Calculated substitution energy and maximum atomic spin moment of point defects in crystals that contain indium

I used GPAW with r2SCAN to calculate the substitution energy and maximum atomic spin moment for 8 point defects in crystals that contain indium. The table gives the values I obtained.

| crystal | crystal structure | defect | substitution energy (eV) | max. spin moment of an atom (μB) |
|---|---|---|---|---|
| InP | zinc blende | Hf-doped, cell of 32 atoms | 0.256 | 0.35 |
| CuInS2 | I-42d | Fe-doped, cell of 32 atoms | 0.623 | 3.54 |
| In2AsP | P3m1 | Fe-doped, cell of 36 atoms | 1.440 | 3.52 |
| InAlN2 | P3m1 | Pb-doped, cell of 36 atoms | 2.566 | 0.14 |
| InF3 | R-3c | Pb-doped, cell of 32 atoms | 2.880 | 0.32 |
| InN | wurtzite | Si-doped, cell of 36 atoms | 3.364 | 0.17 |
| AlIn3O6 | R3 | Hg-doped, cell of 40 atoms | 5.088 | 0.11 |
| AlIn2N3 | P3m1 | Hg-doped, cell of 24 atoms | 5.672 | 0.20 |

I found the highest substitution energy for Hg-doped AlIn2N3, at 5.672 eV, while the lowest belongs to Hf-doped InP, at 0.256 eV. In general I found that a larger maximum atomic spin moment goes together with a lower substitution energy, but not in every case. For Hg-doped AlIn2N3 and Pb-doped InAlN2, the relation is reversed. The maximum atomic spin moment of Hg-doped AlIn2N3 is larger (0.20 μB against 0.14 μB), but its substitution energy is higher (5.672 eV against 2.566 eV). I treated the defects as neutral, and the defect energies are given for exchange of atoms with the pure elements.